# Computed volume per atom and density for a set of crystals that contain tellurium

Here we look at 14 crystals that contain tellurium. Their volume per atom and density, as listed below, are results of calculations with PBE, performed in VASP. We should point out that the mean atomic mass is simply obtained from the formula and was not calculated.

| crystal | structure | volume per atom (Å³) | mean atomic mass (u) | density (g/cm³) |
|---|---|---|---|---|
| ZnBeTeO | P-6m2 | 16.6 | 54 | 5.452 |
| Be3Te2S | Cmc2_1 | 19.7 | 52 | 4.420 |
| TaTe2H | I4mm | 20.9 | 109 | 8.679 |
| Al3Te3H2 | Pm-3m | 21.6 | 58 | 4.470 |
| Ti2Te2S | P-3m1 | 23.1 | 77 | 5.513 |
| Ti2PTe2 | P-3m1 | 23.2 | 76 | 5.460 |
| Si3Bi2TeSe2 | Cm | 25.3 | 98 | 6.471 |
| PbTeS4 | P-3m1 | 27.2 | 77 | 4.706 |
| Si2BiTe2 | P6/mmm | 27.3 | 104 | 6.325 |
| ScInTeSe | Cm | 28.4 | 92 | 5.357 |
| SnTe3 | Cu3Au type | 29.1 | 125 | 7.147 |
| SiBi2Te5 | P3m1 | 31.5 | 136 | 7.146 |
| HfTe2 | I4/mmm | 40.6 | 145 | 5.918 |
| KTe2Cl | P6/mmm | 41.5 | 82 | 3.303 |

The density ranges from 3.303 g/cm³ for KTe2Cl to 8.679 g/cm³ for TaTe2H. In most cases, a crystal whose density is higher also has a mean atomic mass that is higher. The tendency does not hold for every pair. Compare ZnBeTeO and KTe2Cl: ZnBeTeO has the higher density (5.452 g/cm³ against 3.303 g/cm³), while its mean atomic mass is lower (54 u against 82 u). Density is mean atomic mass over volume per atom, and both quantities matter. The atoms of KTe2Cl are heavier than those of ZnBeTeO, but they also occupy more space, 41.5 Å³ against 16.6 Å³. This larger volume per atom is what makes KTe2Cl the less dense of the two. The same kind of deviation appears for TaTe2H and HfTe2. The density is higher for TaTe2H (8.679 g/cm³) than for HfTe2 (5.918 g/cm³), and yet TaTe2H has the lower mean atomic mass, 109 u compared with 145 u. At first sight one might expect HfTe2, with its heavier atoms, to be the denser crystal. It is not, because each atom occupies more space: 40.6 Å³ for HfTe2 against 20.9 Å³ for TaTe2H. Since density is mean atomic mass over volume per atom, this difference in volume decides the comparison. For ZnBeTeO the density is 5.452 g/cm³ and for ScInTeSe it is 5.357 g/cm³, almost the same value. The mean atomic mass, on the other hand, is 54 u for ZnBeTeO and 92 u for ScInTeSe.